**Calculated density and minimum optical phonon frequency for crystals that contain arsenic**

The table gives calculated values of the density and minimum optical phonon frequency for 17 crystals that contain arsenic. The calculations were done in SevenNet with SevenNet-0.

```
crystal	density (g/cm³)	min. optical phonon at Γ (cm⁻¹)
TaNbAsP (Imm2)	9.3	114.23
TaOsAs2O8 (I-4)	7.5	-206.50
MnCr2As3 (P-3m1)	6.6	52.71
YMnAs2 (P4/nmm)	6.4	13.48
AlAuAsI (R3m)	6.3	-27.87
In5Sb2As3 (Imm2)	5.4	36.09
Zn2GeSnAs4 (I-4)	5.2	64.00
In8Sb3As2P3 (Pm)	5.1	37.81
Ga8Sb3As2P3 (Pm)	4.9	50.74
AlGa5As6 (Cm)	4.8	58.32
Ga2In3As2P3 (R3m)	4.8	38.14
Ga3As2P (P3m1)	4.8	58.55
AlInSbAs (Pm)	4.7	46.07
In6AsP5 (P3m1)	4.7	32.76
Rb2MoAsP (Immm)	4.6	35.17
Al2GaSb2As (P3m1)	4.4	46.21
Al6Sb5As (P3m1)	4.0	30.21
```

Among these crystals, the density is highest for TaNbAsP (9.3 g/cm³) and lowest for Al6Sb5As (4.0 g/cm³). In this table, there is no clear relation between the minimum optical phonon frequency and the density. When a phonon frequency in this table is negative, it is really an imaginary frequency. This means the structure, as it is arranged here, is not stable.